**Computed values for crystals that contain barium: elastic constant C33 and mean nearest-neighbour distance**

Here we have 7 crystals that contain barium. For each one the table gives the elastic constant C33 and mean nearest-neighbour distance. These are calculated values, from PBE+D3 runs in CP2K.

```
crystal              C33 (GPa)  mean nearest-neighbour distance (Å)
Ba2O3 (I4_1md)          110.54                                2.209
Ba2S3 (I4_1md)           74.96                                2.717
BaLi4Se2I2 (P4/mmm)      32.50                                2.747
Ba2Ag2AsP (P-6m2)        66.83                                2.906
Ba2Ag2BiP (P-6m2)        50.62                                3.008
BaSb2 (P6/mmm)           40.37                                3.260
BaLi2 (P6/mmm)           11.22                                3.360
```

Which crystal has the highest elastic constant C33? It is Ba2O3, at 110.54 GPa. The lowest belongs to BaLi2, at 11.22 GPa. The elastic constant C33 and the mean nearest-neighbour distance tend to move in opposite directions in this table. A crystal with a higher elastic constant C33 will most often have a smaller mean nearest-neighbour distance. A few may break the pattern. Not every pair follows the trend. For Ba2Ag2BiP the elastic constant C33 is 50.62 GPa and the mean nearest-neighbour distance is 3.008 Å. For BaLi4Se2I2 they are 32.50 GPa and 2.747 Å. So Ba2Ag2BiP has the higher elastic constant C33, but its mean nearest-neighbour distance is larger.